## Crystals that contain barium: band gap and formation energy

The table below holds 17 crystals that contain barium. Its columns give the band gap and formation energy. The values come from calculations with LDA in SIESTA.

```
crystal,band gap (eV),formation energy (eV/atom)
Ba2YTaF12 (C222),4.694,-4.10
BaSc2B2O7 (R32),4.219,-3.37
BaW2PbO8 (I-4),3.443,-2.65
BaZrSnPbO6 (Pmm2),3.061,-2.76
BaCaScTaO6 (F-43m),3.027,-3.67
Ba2MgWO6 (Fm-3m),2.845,-3.35
Ba3SeS2 (P-3m1),2.000,-2.35
BaSr3Br2N2 (Pm),1.579,-1.83
BaGeCO (P3m1),0.554,-0.71
Ba2LiBrO6 (Fm-3m),0.229,-1.93
BaAgP (P6_3/mmc),0.000,-0.82
RbBaInP2 (P-4m2),0.000,-0.37
BaGa5 (P6/mmm),0.000,-0.34
Ba2TaPO6 (P4/mmm),0.000,-2.98
BaInP (P6_3/mmc),0.000,-0.62
BaNiS2 (P4/nmm),0.000,-1.48
Ba3CaRu2O9 (P-3m1),0.000,-2.59
```

Split the table into two groups. The 4 crystals that contain phosphorus average 0.000 eV in band gap. The rest average 1.973 eV. A larger band gap usually means a lower formation energy in this table. The link is a tendency, not an exact one. Compare BaSr3Br2N2 with Ba2TaPO6. The band gap of BaSr3Br2N2 is larger, 1.579 eV against 0.000 eV. But the formation energy of BaSr3Br2N2 is higher, -1.83 eV/atom against -2.98 eV/atom.